The table below lists the shear modulus and mean nearest-neighbour distance of 13 crystals of space group Cm, which I calculated with GFN1-xTB in tblite 0.8.0. Mean atomic mass is taken from the formula and is not an output of the runs.

| crystal | mean atomic mass (u) | shear modulus (GPa) | mean nearest-neighbour distance (Å) |
|---|---|---|---|
| In5As3P2 | 86.1 | 18.4 | 2.598 |
| Ga6SbAs5 | 76.2 | 28.2 | 2.507 |
| Ge3Sn | 84.1 | 28.9 | 2.503 |
| Ga8SbP7 | 56.0 | 35.2 | 2.446 |
| AlGa2In3P6 | 58.1 | 31.8 | 2.438 |
| Al2Ga2SbAs2P | 62.0 | 28.1 | 2.423 |
| Al5Ga3As4P4 | 48.0 | 23.3 | 2.423 |
| AlGa2As2P | 57.9 | 32.1 | 2.409 |
| Al7As3P4 | 38.4 | 34.1 | 2.387 |
| Si6Ge4SnC | 49.1 | 36.9 | 2.309 |
| NbSi3Ge2C2 | 43.3 | 38.3 | 2.101 |
| Si3PbC4 | 42.4 | 106.0 | 1.958 |
| AlB5As3N3 | 29.0 | 118.4 | 1.737 |

- On the whole, the mean nearest-neighbour distance is smaller where the shear modulus is higher.
- Ge3Sn and Al5Ga3As4P4 go against this. Ge3Sn has the higher shear modulus of the two, 28.9 GPa compared with 23.3 GPa, but its mean nearest-neighbour distance, 2.503 Å, is larger than the 2.423 Å of Al5Ga3As4P4.
- AlB5As3N3 has the highest shear modulus in the table, 118.4 GPa, and In5As3P2 has the lowest shear modulus, 18.4 GPa.

These are calculated results only. They do not show whether all the crystals can be made, and some have never existed except on paper.